This table gathers calculated formation energy, density and mean nearest-neighbour distance for 15 crystals that contain carbon. The calculations were done in VASP 6.6.1 with PBEsol.

| crystal | structure | formation energy (eV/atom) | density (g/cm³) | mean nearest-neighbour distance (Å) |
|---|---|---|---|---|
| Ca2Y2Bi2C | P-6m2 | -0.355 | 5.6 | 2.7614 |
| Ta3RuC2 | P6_3/mmc | -0.509 | 14.5 | 2.2666 |
| Hf2CN | Pmmn | -1.569 | 13.5 | 2.2568 |
| Hf4Nb2CN5 | P-3m1 | -1.556 | 12.2 | 2.2103 |
| Ta4CN | P-3 | -0.860 | 15.6 | 2.1549 |
| TiTa2VC4 | C2/m | -0.701 | 10.4 | 2.1466 |
| HfSi3Ge2C2 | R3m | 0.096 | 6.1 | 2.1380 |
| Ge3C | P6_3mc | 0.559 | 5.6 | 2.1225 |
| Ta3CN2 | Ima2 | -1.021 | 14.0 | 2.0835 |
| TiWC2 | P3m1 | 0.103 | 8.9 | 2.0315 |
| Al8BC5 | R-3m | -0.058 | 2.9 | 1.9854 |
| NbVC2 | R3m | 0.097 | 5.6 | 1.9709 |
| TiSi5SnC5 | Pm | 0.099 | 3.8 | 1.9023 |
| CaH2Se3CCl | C2/m | -0.459 | 3.3 | 1.8285 |
| BaC2S2N2 | C2/c | -0.492 | 2.9 | 1.5416 |

Crystals with a larger mean nearest-neighbour distance mostly have a higher density as well. Not every pair fits. Ca2Y2Bi2C has a mean nearest-neighbour distance of 2.7614 Å and Ta3CN2 one of 2.0835 Å, so the mean nearest-neighbour distance of Ca2Y2Bi2C is larger, but the density of Ca2Y2Bi2C is lower: 5.6 g/cm³, compared with 14.0 g/cm³ for Ta3CN2. Compare Ge3C and Ta3CN2. Their mean nearest-neighbour distances are close, at 2.1225 Å and 2.0835 Å, while the density is 5.6 g/cm³ for Ge3C and 14.0 g/cm³ for Ta3CN2.